Computed values of maximum gap near the Fermi level, distance to the site's neighbours and change in volume per atom in point defects in crystals that contain aluminium

The workflow computed maximum gap near the Fermi level, distance to the site's neighbours and change in volume per atom for 14 point defects in crystals that contain aluminium. It used r2SCAN as the method and VASP as the program. The results are collected in the following table.

| crystal | crystal structure | defect | max. gap near the Fermi level (eV) | mean distance to neighbours (Å) | change in volume (%) |
|---|---|---|---|---|---|
| Al2In3P5 | R3m | Sn-doped, cell of 30 atoms | 0.9 | 2.64 | 1.7 |
| Al4Ga2As3P3 | Pm | S-doped, cell of 24 atoms | 1.6 | 2.45 | -0.8 |
| Al2CO | P-6m2 | N-doped, cell of 32 atoms | 2.3 | 2.02 | 0.2 |
| AlHO2 | Pa-3 | P-doped, cell of 32 atoms | 2.4 | 1.76 | 13.6 |
| Al2O3 | R3m | Ga-doped, cell of 35 atoms | 4.8 | 1.88 | 1.2 |
| AlGa4AsP4 | R3m | Zn-doped, cell of 30 atoms | 1.5 | 2.36 | -0.2 |
| Al3As2P | I-4m2 | Be-doped, cell of 30 atoms | 1.7 | 2.28 | -1.7 |
| BaAlBO3F2 | P-62c | 16.7% La | 7.1 | 2.86 | -0.7 |
| Al3AsP2 | Imm2 | 20% S | 1.9 | 2.44 | -1.3 |
| YSc2AlN4 | Cm | O-doped, cell of 32 atoms | 0.9 | 2.32 | -0.7 |
| AlInCu2O4 | P2/m | N-doped, cell of 32 atoms | 1.5 | 1.97 | 0.4 |
| AlGa2AsP2 | P3m1 | Te-doped, cell of 24 atoms | 1.4 | 2.67 | 3.7 |
| LuAl2BiO6 | R3 | Sn-doped, cell of 40 atoms | 1.4 | 2.28 | -0.3 |
| YAlAsP | Pmm2 | 10% Si | 0.7 | 2.35 | -0.8 |

The maximum gap near the Fermi level ranges from 0.7 eV for YAlAsP with 10% Si to 7.1 eV for BaAlBO3F2 with 16.7% La. No clear tendency links the maximum gap near the Fermi level to the distance to the site's neighbours in these data. Averaged over the 6 crystals that contain oxygen, the maximum gap near the Fermi level is 3.2 eV. Averaged over the others, it is 1.3 eV.